The following table contains maximum shift of a host atom and outward shift of the neighbours for 15 point defects in crystals that contain potassium. The values were calculated with MACE 0.3.16 at the MACE-MPA-0+D3(BJ) level.

| crystal | crystal structure | defect | max. shift of a host atom (Å) | mean outward shift of neighbours (Å) |
|---|---|---|---|---|
| KNaBr2F8 | I422 | Br vacancy, cell of 23 atoms | 1.87 | 0.9 |
| K2Se3 | Cmc2_1 | Se vacancy (5-fold site), cell of 29 atoms | 0.70 | −0.6 |
| KNa5S6 | Amm2 | Na-on-S antisite (site 1 of 2), cell of 36 atoms | 1.50 | −1.5 |
| KBr | CsCl type | K vacancy, cell of 31 atoms | 0.17 | 0.1 |
| K3Ta2NbO9 | P-3m1 | O vacancy (next to 2 Ta), cell of 29 atoms | 0.18 | 0.2 |
| KBe2BO3F2 | R32 | K vacancy, cell of 35 atoms | 0.15 | 0.1 |
| K6Si2O7 | P2_1/c | O vacancy (site 4 of 4), cell of 29 atoms | 0.19 | −0.2 |
| Rb2KTaO8 | I-42m | O vacancy (site 2 of 2), cell of 23 atoms | 0.99 | −1.0 |
| KPH2SO3 | Cm | H vacancy, cell of 31 atoms | 0.31 | 0.2 |
| K4NaCl5 | I4/m | K vacancy, cell of 29 atoms | 0.21 | 0.1 |
| RbKIBr | P4/mmm | Rb vacancy, cell of 31 atoms | 0.14 | 0.1 |
| KLaCl4 | R-3m | Cl vacancy (10-fold site), cell of 23 atoms | 0.51 | −0.1 |
| KCoO2 | I-42d | Co vacancy, cell of 31 atoms | 0.29 | 0.2 |
| K2TaNbO6 | P4/mmm | K vacancy, cell of 29 atoms | 0.10 | 0.0 |
| K2NaNb3O9 | P3m1 | O vacancy (site 3 of 3), cell of 29 atoms | 0.29 | 0.2 |

The values in the table give no indication of a clear link between the outward shift of the neighbours and the maximum shift of a host atom. The mean outward shift of the neighbours amounts to 0.4 Å among the 3 crystals that contain bromine and to −0.2 Å among the rest. The largest outward shift of the neighbours in the table is found for the Br vacancy in KNaBr2F8 (0.9 Å), the smallest for the Na-on-S antisite in KNa5S6 (−1.5 Å).